**Calculated Poisson's ratios of crystals of space group Cm that contain germanium**

For 8 crystals of space group Cm that contain germanium I have computed the Poisson's ratios with MACE-MPA-0, using MACE. The results are collected in the table below. The mean atomic mass is derived from the formula of each crystal and not from the calculations.

| crystal | mean atomic mass (u) | Poisson's ratio |
|---|---|---|
| NiPd6PtSi4Ge4 | 80.95 | 0.3268 |
| Lu2SiGeO7 | 51.15 | 0.3178 |
| Al3GaGeSb2Te | 74.30 | 0.2969 |
| Si18GeSn | 34.84 | 0.2722 |
| Si13Ge | 31.27 | 0.2610 |
| SiGeSN2 | 32.16 | 0.2422 |
| TaW3Si4Ge4 | 94.61 | 0.2238 |
| VW2SiGe5 | 89.98 | 0.1845 |

Between Poisson's ratio and mean atomic mass the table shows no evident connection. Of the crystals in the table, NiPd6PtSi4Ge4 has the highest Poisson's ratio, 0.3268, and VW2SiGe5 the lowest, 0.1845.

These results do not tell us which of the crystals can be made in practice. Several of them exist only as calculated structures.